Exercise: electron affinity and band gap for a set of films with (001) faces that contain oxygen

For this exercise, the electron affinity and band gap of 11 films with (001) faces that contain oxygen were calculated with LDA, using GPAW, and collected in the table below. We took the crystal structures as previously relaxed with PBE.

```
crystal,crystal structure,film,electron affinity (eV),band gap (eV)
Li2SO4(001),P2_1/c,8.0 Å,1.59,5.68
SiO2(001),P4_32_12,7.1 Å,4.91,3.46
ZnWO4(001),P2/c,10.0 Å,4.97,3.11
HfO2(001),P2_1/c,10.6 Å,3.57,3.98
MgTi2O5(001),Cmcm,10.1 Å,4.50,1.99
GeO2(001),Pa-3,4.8 Å,6.70,1.04
Si2SnO6(001),C2/c,5.1 Å,5.34,1.73
MgTa2O6(001),P4_2/mnm,18.5 Å,5.17,2.66
MgGeO3(001),C2/c,10.3 Å,4.89,2.08
YNbO4(001),P2/c,10.6 Å,4.27,3.23
SnO2(001),rutile,4.9 Å,6.11,0.21
```

At one end of the range stood GeO2(001), with an electron affinity of 6.70 eV, the largest electron affinity in the table. At the other end stood Li2SO4(001), with 1.59 eV. Crystals with a larger band gap mostly had a smaller electron affinity, though the tendency was not strict. For ZnWO4(001) compared with MgTi2O5(001), the tendency was reversed. The band gap was 3.11 eV against 1.99 eV, while the electron affinity was 4.97 eV against 4.50 eV, so ZnWO4(001) had the larger band gap and still the larger electron affinity.